### Crystals of space group R-3m: density, volume per atom and density of states near the Fermi level

Below are density, volume per atom and density of states near the Fermi level of 10 crystals of space group R-3m, calculated with optB88-vdW using SIESTA.

| crystal | density (g/cm³) | volume per atom (Å³) | DOS within 0.2 eV of the Fermi level (states/eV per atom) |
|---|---|---|---|
| IrRu | 17.1 | 14.25 | 0.970 |
| V2Ir3Ru3 | 14.6 | 13.97 | 0.835 |
| RhRu | 12.1 | 14.05 | 1.101 |
| CoRu | 10.7 | 12.44 | 1.477 |
| Nb2Mo3 | 9.4 | 16.68 | 0.600 |
| Cd | 8.4 | 22.30 | 0.347 |
| In2Te3 | 6.3 | 32.46 | 0.301 |
| In2Se3 | 5.8 | 26.73 | 0.098 |
| Ga3Ge2 | 5.7 | 20.54 | 0.448 |
| GeSb2S4 | 4.5 | 23.39 | 0.458 |

At the top of the range in density of states near the Fermi level stands CoRu with 1.477 states/eV per atom. At the bottom stands In2Se3 with 0.098 states/eV per atom. Crystals with a higher density of states near the Fermi level mostly have a smaller volume per atom. The trend does not hold for IrRu and V2Ir3Ru3. Although the density of states near the Fermi level of IrRu is higher (0.970 states/eV per atom versus 0.835 states/eV per atom), its volume per atom is larger (14.25 Å³ versus 13.97 Å³). CoRu 1.477 states/eV per atom, RhRu 1.101 states/eV per atom, IrRu 0.970 states/eV per atom: one element steps down its group, and the density of states near the Fermi level goes down with each step.